Using PBEsol in GPAW, we calculated the formation energies of 15 crystals that contain antimony, and the results are listed below. The column for mean atomic mass is taken from the formula of each crystal, not from the calculations.

```json
[
  {"crystal": "Ga4SbAs3", "structure": "P3m1", "formation energy (eV/atom)": -0.23, "mean atomic mass (u)": 78.2},
  {"crystal": "TaSbO5", "structure": "P1", "formation energy (eV/atom)": -2.08, "mean atomic mass (u)": 54.7},
  {"crystal": "Ni3Sn2Sb2", "structure": "C2/m", "formation energy (eV/atom)": -0.26, "mean atomic mass (u)": 93.9},
  {"crystal": "Y8BiSb3S6", "structure": "P-6m2", "formation energy (eV/atom)": -1.56, "mean atomic mass (u)": 82.1},
  {"crystal": "Ga3BSb4", "structure": "P3m1", "formation energy (eV/atom)": 0.12, "mean atomic mass (u)": 88.4},
  {"crystal": "NiSbO3", "structure": "R-3c", "formation energy (eV/atom)": -0.91, "mean atomic mass (u)": 45.7},
  {"crystal": "Hg3Sb2P4", "structure": "P-43m", "formation energy (eV/atom)": 0.34, "mean atomic mass (u)": 107.7},
  {"crystal": "BiSb3", "structure": "R3m", "formation energy (eV/atom)": 0.00, "mean atomic mass (u)": 143.6},
  {"crystal": "In2Sb2As3P", "structure": "Pmm2", "formation energy (eV/atom)": -0.02, "mean atomic mass (u)": 91.1},
  {"crystal": "MnPdSb", "structure": "I-4m2", "formation energy (eV/atom)": -0.14, "mean atomic mass (u)": 94.4},
  {"crystal": "Al2SbAs", "structure": "C222", "formation energy (eV/atom)": -0.26, "mean atomic mass (u)": 62.7},
  {"crystal": "GaIn3Bi2Sb2", "structure": "Cm", "formation energy (eV/atom)": -0.02, "mean atomic mass (u)": 134.5},
  {"crystal": "NiSbS", "structure": "P2_13", "formation energy (eV/atom)": -0.42, "mean atomic mass (u)": 70.8},
  {"crystal": "In4SbAsP2", "structure": "P-4m2", "formation energy (eV/atom)": -0.15, "mean atomic mass (u)": 89.7},
  {"crystal": "Al2GaInSbAs3", "structure": "P1", "formation energy (eV/atom)": -0.27, "mean atomic mass (u)": 73.1}
]
```

There is a general tendency for the mean atomic mass to be higher in crystals whose formation energy is higher. Exceptions exist. For Ga3BSb4, the formation energy is 0.12 eV/atom and the mean atomic mass 88.4 u, for MnPdSb they are -0.14 eV/atom and 94.4 u, so the formation energy of Ga3BSb4 is higher while its mean atomic mass is lower. Of all entries, Hg3Sb2P4 has the highest formation energy at 0.34 eV/atom, and TaSbO5 has the lowest formation energy at -2.08 eV/atom.